**Calculated Fermi velocity and density of states near the Fermi level for elemental crystals**

This memo covers 11 elemental crystals. For each one the table gives Fermi velocity and density of states near the Fermi level, as calculated with PBEsol in ABINIT 10.8.3. All structures used here come from an earlier relaxation with PBE.

```
crystal	structure	mean Fermi velocity (×10⁵ m/s)	DOS within 0.2 eV of the Fermi level (states/eV per atom)
Ga	Cmce	7.420	0.228
Ag	I4/mmm	13.835	0.283
Au	fcc	13.119	0.295
Ga	fcc	15.047	0.421
Li	hcp	7.659	0.492
Bi	Pm-3m	16.359	0.566
Sn	Pm-3m	13.077	0.602
Co	I4/mmm	3.354	1.354
Co	bcc	3.128	1.540
Lu	hcp	2.953	1.735
Ti	I4/mmm	3.062	2.021
```

Sorting by density of states near the Fermi level mostly sorts by Fermi velocity in reverse: crystals with a higher density of states near the Fermi level generally show a lower Fermi velocity. Bi and Ga (Cmce) are a case where it does not hold. Bi has 0.566 states/eV per atom for density of states near the Fermi level and Ga (Cmce) has 0.228 states/eV per atom, yet the Fermi velocity of Bi is higher, at 16.359 ×10⁵ m/s against 7.420 ×10⁵ m/s. For density of states near the Fermi level, the range runs from 0.228 states/eV per atom for Ga (Cmce) up to 2.021 states/eV per atom for Ti.